Point defects in crystals that contain mercury compared by maximum shift of a host atom, defect formation energy and gap between filled and empty levels

The table below lists 6 point defects in crystals that contain mercury with their maximum shift of a host atom, defect formation energy and gap between filled and empty levels, all calculated with r2SCAN+rVV10 in the unnamed code.

```
crystal     crystal structure                                               defect  max. shift of a host atom (Å)  defect formation energy (eV)  gap between filled and empty levels (eV)
ZnHgSeS                  P3m1    S-on-Se antisite (next to 4 Zn), cell of 32 atoms                          0.082                        -0.284                                      0.23
Tl2HgSiTe4              I-42m                     H interstitial, cell of 33 atoms                          0.883                         0.905                                      0.00
Zn3Hg2Se5                 R3m           Se vacancy (site 2 of 5), cell of 29 atoms                          0.698                         1.385                                      0.57
CdHgS2                    R3m  S vacancy (next to 1 Cd and 3 Hg), cell of 27 atoms                          0.689                         1.823                                      1.34
GaCuHg2Se4              I-42m                         Se vacancy, cell of 31 atoms                          0.890                         2.044                                      0.44
HgO                      Pnma                    Hg interstitial, cell of 33 atoms                          0.747                         2.641                                      0.61
```

Of all the crystals listed, the S vacancy in CdHgS2 has the largest gap between filled and empty levels at 1.34 eV, while the H interstitial in Tl2HgSiTe4 has the smallest at 0.00 eV. On the whole, the defect formation energy goes up with the gap between filled and empty levels: where the gap between filled and empty levels is larger, the defect formation energy is mostly higher too. One exception is the S-on-Se antisite in ZnHgSeS compared with the H interstitial in Tl2HgSiTe4: the S-on-Se antisite in ZnHgSeS has the larger gap between filled and empty levels of the two (0.23 eV against 0.00 eV), yet its defect formation energy is lower (-0.284 eV against 0.905 eV). For the defects, we take the neutral charge state and measure energies against the pure elements as the source and sink of atoms.